# Calculated lattice parameter a and density of crystals of space group P3_121

This table collects the calculated lattice parameter a and density of 10 crystals of space group P3_121. All values come from r2SCAN calculations carried out in the unnamed code.

```
crystal  a (Å)  density (g/cm³)
TiO2     5.710             2.25
SiO2     4.921             2.64
CO2      4.019             3.42
GaPO4    4.905             3.55
GaAsO4   4.999             4.20
GeO2     4.988             4.26
GeSe2    6.187             4.66
SnO2     5.276             4.99
Te       4.622             5.82
CdTe     4.561             6.34
```

Of the crystals listed, CdTe has the highest density (6.34 g/cm³) and TiO2 the lowest density (2.25 g/cm³). In this table the lattice parameter a and the density show no clear relation. The mean density is 3.62 g/cm³ for the 7 crystals that contain oxygen and 5.61 g/cm³ for the remainder.